### Computed maximum zone-centre phonon frequency without LO shift and shear modulus for crystals that contain tellurium

For 12 crystals that contain tellurium, the maximum zone-centre phonon frequency without LO shift and shear modulus were calculated with PET-MAD-S 1.6 using UPET 0.3.1 and are given below.

| crystal | structure | max. phonon at Γ, no LO shift (cm⁻¹) | shear modulus (GPa) |
|---|---|---|---|
| Cd4HgTe5 | I-4 | 144.5 | 9.35 |
| SnPbTeS | C2/m | 158.2 | 24.30 |
| CdTe | P3_121 | 159.0 | 16.61 |
| CdHg2Te2Se | P3m1 | 165.1 | 10.50 |
| Ga6SbPTe4 | C2/m | 201.4 | 30.10 |
| ZnCd5TeSe5 | Cm | 205.1 | 16.72 |
| KScTe2 | R-3m | 247.3 | 24.17 |
| Mg2Hg3Te4Se | Imm2 | 269.8 | 12.42 |
| Mg5HgTe4Se2 | P3m1 | 313.8 | 13.23 |
| Zn5TeS4 | R3m | 336.1 | 31.93 |
| CaAlInTe2S2 | C2 | 454.4 | 12.22 |
| ScZn2Te3H | P-6m2 | 804.6 | 23.11 |

- Across these crystals, the shear modulus does not follow the maximum zone-centre phonon frequency without LO shift in any evident way.
- Averaged over the 3 crystals that contain zinc, the maximum zone-centre phonon frequency without LO shift is 448.6 cm⁻¹. The remaining crystals average 234.8 cm⁻¹.
- With 804.6 cm⁻¹, ScZn2Te3H shows the highest maximum zone-centre phonon frequency without LO shift. Cd4HgTe5 shows the lowest, with 144.5 cm⁻¹.